Listed here are 18 point defects in crystals that contain palladium together with their density of states near the Fermi level, distance to the site's neighbours and change in volume per atom. The values were computed with PBE in VASP.

| crystal | crystal structure | defect | DOS within 0.4 eV of the Fermi level (states/eV per atom) | mean distance to neighbours (Å) | change in volume (%) |
|---|---|---|---|---|---|
| CoPdSi4 | P4/mmm | 25% Cu | 0.297 | 2.4253 | 2.0 |
| CaPd2Ge2 | I4/mmm | Si-doped, −1.5% biaxial strain in the (001) plane, cell of 25 atoms | 0.531 | 2.4365 | -0.6 |
| PdSe2 | Pa-3 | S-doped, cell of 24 atoms | 0.575 | 2.5027 | -0.9 |
| PdPt3Si2 | C222 | 12.5% As | 0.319 | 2.5579 | 1.4 |
| PdIrGe | P-62m | Al-doped, cell of 27 atoms | 0.694 | 2.5976 | -0.2 |
| PdPt2IrSi4 | Pm | 6.25% Al | 0.237 | 2.6302 | 0.3 |
| PdGe | Pnma | 25% Si | 0.289 | 2.6375 | -2.3 |
| SrPd2As2 | I4/mmm | 25% Ag | 0.373 | 2.6618 | 2.2 |
| FePd | R-3m | 25% Mn | 0.994 | 2.7174 | 1.9 |
| PdPt3Si4 | Pm | 25% As | 0.332 | 2.7279 | 4.3 |
| Al2AgPd | Heusler | 12.5% Si | 0.252 | 2.7617 | 0.6 |
| LaPd2Sb2 | P4/nmm | 12.5% Pb | 0.454 | 2.7898 | 1.0 |
| AuPd | R-3m | Cu-doped, cell of 32 atoms | 0.624 | 2.8344 | -0.5 |
| PdPtSi2 | Pmn2_1 | 25% Sb | 0.347 | 2.8411 | 10.6 |
| HfPd2 | I4/mmm | 11.1% Y, +2.4% biaxial strain in the (001) plane | 0.579 | 2.9190 | 0.8 |
| In2Pd2Bi | P3m1 | 25% Pb | 0.458 | 2.9253 | 3.0 |
| Y3Pd4 | R-3 | 6.25% Au | 0.541 | 3.0014 | 0.6 |
| PdPb2 | I4/mcm | Pt-doped, cell of 24 atoms | 0.478 | 3.0036 | 0.1 |

The density of states near the Fermi level does not follow the distance to the site's neighbours in any evident way here. With a distance to the site's neighbours of 2.7174 Å, FePd with 25% Mn is close to PdPt3Si4 with 25% As (2.7279 Å). The density of states near the Fermi level of the two is nonetheless quite different, 0.994 states/eV per atom for FePd with 25% Mn and 0.332 states/eV per atom for PdPt3Si4 with 25% As. The highest density of states near the Fermi level in the table is that of FePd with 25% Mn, at 0.994 states/eV per atom, and the lowest is that of PdPt2IrSi4 with 6.25% Al, at 0.237 states/eV per atom.